Crystals that contain magnesium and their calculated formation energy and elastic constant C13

In this exercise we examine 10 crystals that contain magnesium. The table reports their formation energy and elastic constant C13, each calculated with PET-OMat-S as implemented in UPET.

| crystal | formation energy (eV/atom) | C13 (GPa) |
|---|---|---|
| Mg6TeSeS4 (P3m1) | -1.268 | 32 |
| Mg4PbAs2P2 (P4/mmm) | -0.263 | 17 |
| Mg2Zn5Te6S (R3m) | -0.592 | 24 |
| Mg4Zn3CdTe8 (R3m) | -0.662 | 22 |
| MgNi4S6 (R-3) | -0.420 | 79 |
| MgCo6Si6 (P6/mmm) | -0.447 | 98 |
| MgRhAs2 (R3m) | -0.084 | 50 |
| Mg2CdBi2 (P-3m1) | -0.055 | 29 |
| MgZn5Se2S4 (P3m1) | -0.869 | 35 |
| MgGeN2 (R-3m) | -0.384 | 47 |

No clear tendency links the elastic constant C13 with the formation energy in this set of crystals. Among these crystals, Mg2CdBi2 has the highest formation energy and Mg6TeSeS4 the lowest.